### Computed values for crystals that contain lead: minimum optical phonon frequency and bulk modulus

This table collects the calculated minimum optical phonon frequency and bulk modulus of 13 crystals that contain lead. All values come from PET-OMat-S calculations carried out in UPET 0.3.1.

```json
[
  {"crystal": "Co3PbN (Pm-3m)", "min. optical phonon at Γ (cm⁻¹)": 128.7, "bulk modulus (GPa)": 145},
  {"crystal": "Cr6GaPb (Pm-3)", "min. optical phonon at Γ (cm⁻¹)": 91.8, "bulk modulus (GPa)": 159},
  {"crystal": "Ge2PbC3 (P3m1)", "min. optical phonon at Γ (cm⁻¹)": 77.5, "bulk modulus (GPa)": 131},
  {"crystal": "LiMg10Pb (P-62m)", "min. optical phonon at Γ (cm⁻¹)": 57.5, "bulk modulus (GPa)": 32},
  {"crystal": "Cr2PbAs2H2O10 (C2/m)", "min. optical phonon at Γ (cm⁻¹)": 50.9, "bulk modulus (GPa)": 83},
  {"crystal": "EuPbTe2 (R-3m)", "min. optical phonon at Γ (cm⁻¹)": 45.9, "bulk modulus (GPa)": 36},
  {"crystal": "Pt2GePb (Pmn2_1)", "min. optical phonon at Γ (cm⁻¹)": 45.6, "bulk modulus (GPa)": 106},
  {"crystal": "MgPb2Se2S (P-3m1)", "min. optical phonon at Γ (cm⁻¹)": 43.7, "bulk modulus (GPa)": 51},
  {"crystal": "Ag3PbP7 (P2_1/m)", "min. optical phonon at Γ (cm⁻¹)": 35.3, "bulk modulus (GPa)": 42},
  {"crystal": "Li4InAuPb2 (R-3m)", "min. optical phonon at Γ (cm⁻¹)": 30.8, "bulk modulus (GPa)": 39},
  {"crystal": "GeSnPb3 (Cm)", "min. optical phonon at Γ (cm⁻¹)": 16.4, "bulk modulus (GPa)": 30},
  {"crystal": "Sn6Pb2Te2Se5S (Pm)", "min. optical phonon at Γ (cm⁻¹)": 14.9, "bulk modulus (GPa)": 19},
  {"crystal": "Sn2PbSe2S (P-3m1)", "min. optical phonon at Γ (cm⁻¹)": -31.5, "bulk modulus (GPa)": 49}
]
```

Of the crystals listed, Co3PbN has the highest minimum optical phonon frequency (128.7 cm⁻¹) and Sn2PbSe2S the lowest minimum optical phonon frequency (-31.5 cm⁻¹). Crystals with a higher bulk modulus tend to have a higher minimum optical phonon frequency as well. Compare MgPb2Se2S with LiMg10Pb: the bulk modulus is 51 GPa for MgPb2Se2S and 32 GPa for LiMg10Pb, so higher for MgPb2Se2S, whereas the minimum optical phonon frequency of MgPb2Se2S, 43.7 cm⁻¹, is lower than that of LiMg10Pb, 57.5 cm⁻¹. The comparison of Sn2PbSe2S with EuPbTe2 gives a further exception. The bulk modulus is 49 GPa for Sn2PbSe2S and 36 GPa for EuPbTe2, so Sn2PbSe2S has the higher bulk modulus, yet its minimum optical phonon frequency of -31.5 cm⁻¹ is lower than the value of 45.9 cm⁻¹ for EuPbTe2. A negative entry in the phonon table stands for an imaginary frequency and shows that the structure is not stable in this form. The calculations do not indicate whether all the crystals can be prepared, and some have so far existed only on paper.